Calculated band gaps of crystals that contain potassium

For 13 crystals that contain potassium, the band gaps were computed with revPBE using GPAW, and the results are collected in the following table. These calculations start from structures relaxed with a different method, PBEsol. The mean atomic mass in the table is not a calculated result but follows from the chemical formula.

| crystal | structure | mean atomic mass (u) | band gap (eV) |
|---|---|---|---|
| KBr | rock salt | 60 | 4.7 |
| K2MgHfO4 | C2/m | 43 | 3.9 |
| KCaNbSnO6 | F-43m | 39 | 3.5 |
| KScTi2O6 | Pmm2 | 28 | 3.0 |
| KNbO3 | Amm2 | 36 | 2.0 |
| KCaNbPbO6 | F-43m | 48 | 1.9 |
| K3TaNb2O9 | Cmmm | 42 | 1.8 |
| K2LiBiCl6 | P4/mmm | 51 | 1.6 |
| KY3TeSeS3 | P-6 | 68 | 1.3 |
| K4NiPdAs4 | C2/m | 62 | 0.4 |
| KLiTa2Se6 | R3 | 88 | 0.3 |
| KHgAs | P6_3/mmc | 105 | 0.0 |
| KLaSn2Te6 | P4/mmm | 118 | 0.0 |

When the crystals are compared in pairs, the one with the higher mean atomic mass usually has the smaller band gap. A counterexample is KBr, whose mean atomic mass (60 u) is higher than that of KNbO3 (36 u) but whose band gap (4.7 eV) is larger than the value for KNbO3 (2.0 eV).

For K2MgHfO4 and KScTi2O6, the tendency is not followed either. K2MgHfO4 is found to have the higher mean atomic mass of the two (43 u and 28 u, respectively), whereas the band gap calculated for K2MgHfO4 (3.9 eV) is larger than that calculated for KScTi2O6 (3.0 eV). The mean band gap is 2.7 eV among the 6 crystals that contain oxygen and 1.2 eV among those that do not. The band gaps given by revPBE are typically below the measured values. The calculations do not establish that every crystal listed can be made. Some of them are purely hypothetical.